**Table of volume per atom, bulk modulus and density for crystals that contain tin**

For 6 crystals that contain tin, we calculated the volume per atom, bulk modulus and density with PBE+D3(BJ) in VASP 6.6.1, and the results are listed in the table.

```json
[
  {"crystal": "SnPbI4", "structure": "P2/m", "volume per atom (Å³)": 41.00, "bulk modulus (GPa)": 14.19, "density (g/cm³)": 5.626},
  {"crystal": "Sn2I3Br", "structure": "P3m1", "volume per atom (Å³)": 38.69, "bulk modulus (GPa)": 14.11, "density (g/cm³)": 4.993},
  {"crystal": "SiSnTe", "structure": "P4/nmm", "volume per atom (Å³)": 23.94, "bulk modulus (GPa)": 50.50, "density (g/cm³)": 6.344},
  {"crystal": "ZnCd2SnO4", "structure": "Amm2", "volume per atom (Å³)": 13.87, "bulk modulus (GPa)": 89.54, "density (g/cm³)": 7.078},
  {"crystal": "ZrSnSe4", "structure": "P-3m1", "volume per atom (Å³)": 25.02, "bulk modulus (GPa)": 35.07, "density (g/cm³)": 5.817},
  {"crystal": "La3Sn", "structure": "Cu3Au type", "volume per atom (Å³)": 30.55, "bulk modulus (GPa)": 47.26, "density (g/cm³)": 7.276}
]
```

In most cases, going to a crystal with a higher density also brings a higher bulk modulus. La3Sn and SiSnTe run against this: La3Sn has the higher density (7.276 g/cm³ against 6.344 g/cm³), yet its bulk modulus is lower (47.26 GPa against 50.50 GPa).